Calculations with Quantum ESPRESSO 7.5 at the LDA+U level supply the band gap and effective electron mass of the 6 crystals of three elements assembled in the table. Structural relaxation preceded the calculations and was performed with PBEsol. The mean atomic mass given in the table is not a calculated result but follows directly from the chemical formula.

```
crystal  structure  band gap (eV)  electron mass (mₑ)  mean atomic mass (u)
ZnCdSe2     P6_3mc           0.51                 0.1                    84
CrFeO3         R32           1.54                 3.0                    31
ZnCr2O4   I4_1/amd           2.03                 0.8                    33
BaZr2O5       C2/m           3.09                 1.2                    50
Zr3HfO8       C222           3.95                 0.6                    48
TiGe2O6         C2           4.05                 1.0                    32
```

The data suggest that the mean atomic mass is generally lower in crystals whose effective electron mass is larger. One pair that goes against it is BaZr2O5 and ZnCr2O4. Although BaZr2O5 has the larger effective electron mass, 1.2 mₑ compared with 0.8 mₑ, its mean atomic mass of 50 u is higher than the 33 u of ZnCr2O4. The effective electron mass spans the range from 0.1 mₑ for ZnCdSe2 to 3.0 mₑ for CrFeO3.